Crystals of space group P-43m compared by volume per atom and band gap

We calculate the volume per atom and band gap of 10 crystals of space group P-43m. We use LDA and run the calculations in GPAW. The table below shows the results. As a rule, LDA underestimates band gaps compared with measurement.

```
crystal    volume per atom (Å³)  band gap (eV)
Be4Se3S                   15.80          2.327
TaSi3Ge4                  22.04          0.000
Ge3As4                    22.14          0.000
CuBC4N4                   14.96          3.422
TaCu3S4                   19.30          1.858
TaCu3Te4                  24.14          1.010
Ca4SiIBr3                 35.09          0.376
Au4BrN                    21.88          1.022
Sn3As4                    26.19          0.424
Hg4Te3Se                  31.85          0.000
```

Group the crystals. Those that contain copper (3 of them) average 2.097 eV in band gap. The remaining ones average 0.593 eV. Crystals with a larger band gap mostly have a smaller volume per atom. TaSi3Ge4 has a band gap of 0.000 eV and a volume per atom of 22.04 Å³. Sn3As4 has a larger band gap, 0.424 eV. Its volume per atom, 26.19 Å³, is nonetheless larger. This pair goes against the trend.